Here we collect the Fermi velocity, lattice parameter a and density of states near the Fermi level of 10 crystals of the WC type. Every value was calculated with optB88-vdW, using SIESTA 5.4.2.

| crystal | mean Fermi velocity (×10⁵ m/s) | a (Å) | DOS within 0.2 eV of the Fermi level (states/eV per atom) |
|---|---|---|---|
| NbP | 2.88 | 3.351 | 0.353 |
| TaC | 3.67 | 3.054 | 0.831 |
| TaP | 4.09 | 3.333 | 0.157 |
| MoP | 5.88 | 3.264 | 0.413 |
| MoN | 5.99 | 2.882 | 0.572 |
| AgPd | 6.41 | 2.842 | 0.491 |
| WP | 6.50 | 3.267 | 0.402 |
| WN | 6.91 | 2.879 | 0.527 |
| BN | 8.52 | 2.496 | 0.227 |
| CuAg | 11.67 | 2.803 | 0.302 |

The Fermi velocity and the lattice parameter a mostly pull in opposite directions here: a higher Fermi velocity usually comes with a smaller lattice parameter a. Not every crystal fits, though. WP has a higher Fermi velocity than TaC (6.50 ×10⁵ m/s against 3.67 ×10⁵ m/s), yet a larger lattice parameter a (3.267 Å against 3.054 Å). The lattice parameter a ranges from 2.496 Å for BN up to 3.351 Å for NbP. On average, the lattice parameter a is 3.304 Å for the 4 crystals that contain phosphorus and 2.826 Å for the rest.